## Oxygen-doped crystals and their distance to the site's neighbours, change in volume per atom, substitution energy and maximum gap near the Fermi level

Listed here are 12 oxygen-doped crystals with their distance to the site's neighbours, change in volume per atom, substitution energy and maximum gap near the Fermi level, each obtained from a PBEsol calculation in the unnamed plane-wave code.

```
crystal     crystal structure                                                            defect  mean distance to neighbours (Å)  change in volume (%)  substitution energy (eV)  max. gap near the Fermi level (eV)
K4Br3Cl                 Im-3m                                         O-doped, cell of 32 atoms                             3.21                 −2.04                      3.05                                2.75
PbClF                    Pmmn  O-doped, −2% biaxial strain in the (100) plane, cell of 24 atoms                             2.39                 −0.43                      3.35                                3.02
YN                   P6_3/mmc                                         O-doped, cell of 48 atoms                             2.38                 −0.32                     −3.03                                0.70
ZnAg2SiS4                  Pc                                         O-doped, cell of 32 atoms                             2.29                 −1.36                     −1.55                                1.62
Sc2InN3                 P-3m1                                         O-doped, cell of 24 atoms                             2.29                 −0.20                     −2.44                                1.05
Sc3Ga2InN6                 Cm                                         O-doped, cell of 24 atoms                             2.26                  0.05                     −2.28                                1.37
MgGeN2                   R-3m                                         O-doped, cell of 28 atoms                             2.17                  1.92                     −1.43                                2.29
Al3GaIn2N6                 Cm                                         O-doped, cell of 36 atoms                             2.04                  0.72                     −1.40                                1.24
MgF2                   rutile                                         O-doped, cell of 24 atoms                             2.04                  0.82                      4.06                                4.81
SiC                      P3m1                                         O-doped, cell of 70 atoms                             2.03                  0.10                     −0.49                                1.43
Si3N4                  P6_3/m                                         O-doped, cell of 28 atoms                             1.81                  0.96                      1.01                                3.54
NaLiAsPN4                 I-4                                         O-doped, cell of 32 atoms                             1.76                  1.17                     −1.71                                2.13
```

Looking across the table, change in volume per atom tends to fall as distance to the site's neighbours rises, although the trend is not strict. For O-doped MgGeN2 and O-doped SiC, things go the other way: O-doped MgGeN2 leads in distance to the site's neighbours with 2.17 Å against 2.03 Å, but its change in volume per atom is larger, at 1.92 % compared with 0.10 %. Among these crystals, O-doped K4Br3Cl has the largest distance to the site's neighbours (3.21 Å) and O-doped NaLiAsPN4 the smallest (1.76 Å). Here the defects carry no charge, and the energies assume exchange of atoms with the pure elements.